## Table of band gap and electron affinity for films with (11-20) faces

I ran PBE calculations in GPAW for 6 films with (11-20) faces and collected their band gap and electron affinity in the table below. The geometries come from an earlier relaxation with PBEsol.

| crystal | crystal structure | film | band gap (eV) | electron affinity (eV) |
|---|---|---|---|---|
| BiSb3(11-20) | R3m | 6.6 Å | 0.24 | 4.095 |
| ZnGaPS(11-20) | R3m | 5.7 Å | 1.21 | 4.483 |
| Al2SbAs(11-20) | P3m1 | 8.4 Å | 1.35 | 3.635 |
| Y2ScGaN4(11-20) | – | 8 Å, Ga at the surface | 1.36 | 2.071 |
| Al3SbAs2(11-20) | P3m1 | 4.1 Å | 1.72 | 3.713 |
| Al2InP3(11-20) | P3m1 | 4.0 Å | 2.16 | 3.560 |

ZnGaPS(11-20) has the largest electron affinity in the table, at 4.483 eV, and Y2ScGaN4(11-20) the smallest electron affinity, at 2.071 eV. The data show an inverse link between band gap and electron affinity, although some crystals may not follow it. One exception is ZnGaPS(11-20): its band gap is larger than that of BiSb3(11-20) (1.21 eV against 0.24 eV), yet its electron affinity is larger (4.483 eV against 4.095 eV). Al2SbAs(11-20) and Y2ScGaN4(11-20) have nearly the same band gap (1.35 eV and 1.36 eV) but clearly different electron affinities (3.635 eV and 2.071 eV).